## Films that contain silicon: band gap, electron affinity and ionisation energy

Below, 10 films that contain silicon are listed together with their band gap, electron affinity and ionisation energy. All values were computed in GPAW with PBEsol. All values refer to crystal structures that had been relaxed with PBE in an earlier step.

<table>
<tr><th>crystal</th><th>crystal structure</th><th>film</th><th>band gap (eV)</th><th>electron affinity (eV)</th><th>ionisation energy (eV)</th></tr>
<tr><td>Si2GeC(100)</td><td>Pmn2_1</td><td>6.9 Å</td><td>0.342</td><td>4.5</td><td>4.81</td></tr>
<tr><td>Si2GeSn(11-20)</td><td>P3m1</td><td>8.2 Å, H-capped</td><td>1.237</td><td>3.4</td><td>4.66</td></tr>
<tr><td>Y2Si3N4O3(100)</td><td>P-42_1m</td><td>7.6 Å</td><td>1.437</td><td>3.0</td><td>4.41</td></tr>
<tr><td>SiC(110)</td><td>zinc blende</td><td>13.9 Å, H-capped</td><td>1.555</td><td>3.5</td><td>5.04</td></tr>
<tr><td>SiSn(110)</td><td>zinc blende</td><td>4.3 Å, H-capped</td><td>1.848</td><td>3.1</td><td>4.99</td></tr>
<tr><td>SnSiO4(001)</td><td>P2_1</td><td>9.4 Å</td><td>2.492</td><td>5.7</td><td>8.20</td></tr>
<tr><td>Si3Ge(11-20)</td><td>P3m1</td><td>3.9 Å, H-capped</td><td>2.917</td><td>2.6</td><td>5.49</td></tr>
<tr><td>SiO2(010)</td><td>Pna2_1</td><td>14.3 Å</td><td>3.785</td><td>4.3</td><td>8.10</td></tr>
<tr><td>MgSiO3(0001)</td><td>R-3</td><td>13.7 Å</td><td>4.178</td><td>1.0</td><td>5.15</td></tr>
<tr><td>HfSiO4(110)</td><td>I4_1/amd</td><td>11.7 Å</td><td>4.447</td><td>3.5</td><td>7.91</td></tr>
</table>

A larger band gap is, for most entries, accompanied by a higher ionisation energy. MgSiO3(0001) and SnSiO4(001) run counter to this tendency. With 4.178 eV, MgSiO3(0001) has a larger band gap than SnSiO4(001) with 2.492 eV, but a lower ionisation energy: 5.15 eV compared with 8.20 eV. Averaged over the 5 crystals that contain oxygen, the band gap is 3.268 eV. For the remaining crystals the mean is 1.580 eV.